The table lists the calculated substitution energy and maximum atomic spin moment of 6 titanium-doped crystals that contain tellurium, obtained at the PBEsol level with VASP 6.6.1.

| crystal | crystal structure | defect | substitution energy (eV) | max. spin moment of an atom (μB) |
|---|---|---|---|---|
| GeBi2Te4 | – | Ti-doped, sheet, cell of 28 atoms | -0.676 | 0.70 |
| GaAgTe2 | I-42d | Ti-doped, cell of 32 atoms | 0.118 | 0.75 |
| ScTe | NiAs type | Ti-doped, +1% biaxial strain in the (0001) plane, cell of 36 atoms | 1.290 | 1.02 |
| Bi4Sb2Te9 | – | Ti-doped, sheet, cell of 30 atoms | -0.921 | 0.70 |
| KInTe2 | I4/mcm | Ti-doped, cell of 32 atoms | -0.015 | 0.71 |
| Sb3AsTe2Se3S | Cm | Ti-doped, cell of 30 atoms | -1.446 | 0.59 |

The largest maximum atomic spin moment belonged to Ti-doped ScTe (1.02 μB), the smallest to Ti-doped Sb3AsTe2Se3S (0.59 μB). Crystals with a higher substitution energy mostly had a larger maximum atomic spin moment as well.